The table below gives calculated values of the electron affinity and energy above the bulk for 10 sheets that contain germanium. All calculations used rVV10 as implemented in VASP 6.6.1.

| crystal | form | electron affinity (eV) | energy above the bulk (J/m²) |
|---|---|---|---|
| GeBiTe3 | 3 layers | 4.8 | 0.38 |
| InGeTe3 | single layer | 4.7 | 0.36 |
| Ge2BrN | 2 layers | 4.6 | 0.35 |
| Al2Ge2Se5 | single layer | 5.3 | 0.35 |
| HfTiGe2Te8 | single layer | 4.3 | 0.46 |
| Ge2SeS | single layer | 3.5 | 0.53 |
| GeSe | 2 layers | 3.7 | 0.52 |
| Cr2SiGeSe6 | single layer | 4.9 | 0.38 |
| GeSnF4 | single layer | 2.6 | 0.49 |
| Cr2SiGeTe6 | single layer | 4.7 | 0.38 |

Crystals with a larger electron affinity tend to have a lower energy above the bulk. For Cr2SiGeSe6 and Ge2BrN, the trend does not hold: the electron affinity is 4.9 eV for Cr2SiGeSe6 and 4.6 eV for Ge2BrN, whereas the energy above the bulk is 0.38 J/m² and 0.35 J/m², respectively, so the energy above the bulk of Cr2SiGeSe6 is higher. Of all entries, Al2Ge2Se5 has the largest electron affinity (5.3 eV) and GeSnF4 the smallest (2.6 eV).